**Calculated work function and surface energy for films that contain lanthanum**

Here we look at 17 films that contain lanthanum. For each one the table gives work function and surface energy, calculated with PBEsol using the unnamed plane-wave code.

| crystal | crystal structure | film | work function (eV) | surface energy (J/m²) |
|---|---|---|---|---|
| LaBi2(110) | Cmce | 6.9 Å | 3.7 | 0.695 |
| LaCuAuGe2(100) | I-4m2 | 10.7 Å | 4.0 | 1.303 |
| LaSe(110) | rock salt | 8.5 Å | 2.5 | 1.021 |
| LaPt2Si2(110) | P4/nmm | 6.4 Å | 4.0 | 1.460 |
| LaNi2P2(100) | I4/mmm | 4.0 Å | 3.5 | 1.474 |
| LaYAl6(11-20) | P-6m2 | 9.6 Å | 3.6 | 1.314 |
| LaCoO3(11-20) | R-3c | 5.4 Å | 4.5 | 1.148 |
| LaC2(001) | I4/mmm | 9.8 Å | 4.2 | 0.928 |
| LaAlSi2(11-20) | P-3m1 | 8.3 Å | 3.6 | 1.072 |
| La2Ni2Sn(100) | P4/mbm | 3.7 Å | 2.4 | 1.166 |
| La3PTe2(110) | I4/mmm | 12.7 Å | 2.9 | 0.498 |
| LaFeSi(100) | P4/nmm | 4.0 Å | 2.9 | 1.415 |
| LaLu(11-20) | WC type | 7.1 Å | 2.9 | 0.950 |
| LaRhSi(001) | P2_13 | 12.7 Å | 3.3 | 1.542 |
| LaTiGe2(001) | Cmcm | 4.1 Å | 3.3 | 1.414 |
| LaIrP(110) | I4_1md | 5.8 Å | 3.3 | 1.230 |
| LaAg2(110) | Imma | 6.0 Å | 3.4 | 1.113 |

We find no clear trend connecting work function and surface energy for these crystals. LaCoO3(11-20) has the largest work function in the table, 4.5 eV. At the other end, La2Ni2Sn(100) has the smallest work function, 2.4 eV.